Band gap and surface energy of films with (11-20) faces

For 15 films with (11-20) faces, the band gap and surface energy given below were calculated with r2SCAN using VASP.

```
crystal,crystal structure,film,band gap (eV),surface energy (J/m²)
BaSrO2(11-20),P-6m2,3.6 Å,1.24,0.51
BaSn5(11-20),P6/mmm,5.3 Å,0.00,0.35
MgZn4SeS4(11-20),R3m,3.9 Å,3.18,0.42
MgZnO2(11-20),P-6m2,7.0 Å,1.81,1.26
MgZn2Se3(11-20),P3m1,8.1 Å,2.70,0.44
Sc3AlN4(11-20),R-3m,4.6 Å,0.28,3.18
TaNbC2(11-20),R-3m,9.4 Å,0.00,3.25
MgZnCd3Te5(11-20),R3m,4.5 Å,2.62,0.24
GaAlN2(11-20),P3m1,4.7 Å,1.97,2.32
ZnHg4Te5(11-20),R3m,9.1 Å,1.11,0.14
Sn2Pb3Se4S(11-20),R3m,8.5 Å,1.19,0.22
PbClF(11-20),P6_3/mmc,6.4 Å,3.77,0.41
Sn3Te2Se(11-20),P-3m1,6.5 Å,0.00,0.45
Ba2N(11-20),R-3m,9.8 Å,0.00,0.33
AlInO3(11-20),R3m,8.1 Å,2.10,1.47
```

The surface energy of these crystals shows no clear dependence on their band gap. Of the crystals listed, TaNbC2(11-20) has the highest surface energy (3.25 J/m²) and ZnHg4Te5(11-20) the lowest surface energy (0.14 J/m²).